The table lists the densities of states near the Fermi level of 17 crystals of the CdI2 type, calculated with PBE in CP2K 2026.2. All structures had been relaxed with PBEsol prior to these calculations. Unlike the other columns, the mean atomic mass follows from the chemical formula rather than from calculation.

| crystal | DOS within 0.2 eV of the Fermi level (states/eV per atom) | mean atomic mass (u) |
|---|---|---|
| Ti2O | 0.37 | 37.24 |
| Ni2Pd | 1.54 | 74.60 |
| Ta2B | 0.70 | 124.24 |
| RhTe2 | 0.55 | 119.37 |
| NbRe2 | 0.80 | 155.11 |
| TiW2 | 1.06 | 138.52 |
| Ti2S | 0.54 | 42.60 |
| W2C | 0.48 | 126.56 |
| Ti2N | 1.07 | 36.58 |
| Co2Cu | 0.63 | 60.47 |
| Al2Cu | 0.24 | 39.17 |
| PtTe2 | 0.38 | 150.09 |
| Al2Ni | 0.42 | 37.55 |
| Ta2Si | 0.41 | 129.99 |
| Ta2Nb | 1.28 | 151.60 |
| NbW2 | 0.44 | 153.53 |
| Ta2C | 0.23 | 124.64 |

Ni2Pd has the highest density of states near the Fermi level in the table (1.54 states/eV per atom), and Ta2C has the lowest density of states near the Fermi level (0.23 states/eV per atom). No correlation between density of states near the Fermi level and mean atomic mass can be identified from these values. Despite similar density of states near the Fermi level (1.06 states/eV per atom for TiW2, 1.07 states/eV per atom for Ti2N), the mean atomic mass differs markedly: 138.52 u against 36.58 u.